Below are 7 films that contain fluorine. For each one, VASP calculations at the LDA level give the band gap and ionisation energy shown. All calculations use geometries relaxed beforehand with r2SCAN.

| crystal | crystal structure | film | band gap (eV) | ionisation energy (eV) |
|---|---|---|---|---|
| BeF2(0001) | P3_121 | 7.0 Å | 7.0 | 10.025 |
| SrF2(110) | fluorite | 16.3 Å | 5.6 | 6.784 |
| Cs3AlF6(110) | Fm-3m | 13.0 Å | 5.0 | 6.722 |
| CaZnF4(001) | I4_1/a | 11.0 Å | 4.9 | 8.632 |
| YOF(100) | P4/nmm | 3.8 Å | 4.2 | 6.000 |
| PbF2(010) | Pnma | 9.6 Å | 4.1 | 6.382 |
| Li2VO2F(110) | C2/m | 7.9 Å | 0.4 | 3.501 |

You can see a tendency for the band gap to be larger where the ionisation energy is higher. The tendency breaks for CaZnF4(001) and SrF2(110). With 8.632 eV against 6.784 eV, the ionisation energy of CaZnF4(001) is higher, yet its band gap (4.9 eV) is smaller than that of SrF2(110) (5.6 eV). Of all entries, BeF2(0001) shows the largest band gap (7.0 eV) and Li2VO2F(110) the smallest (0.4 eV).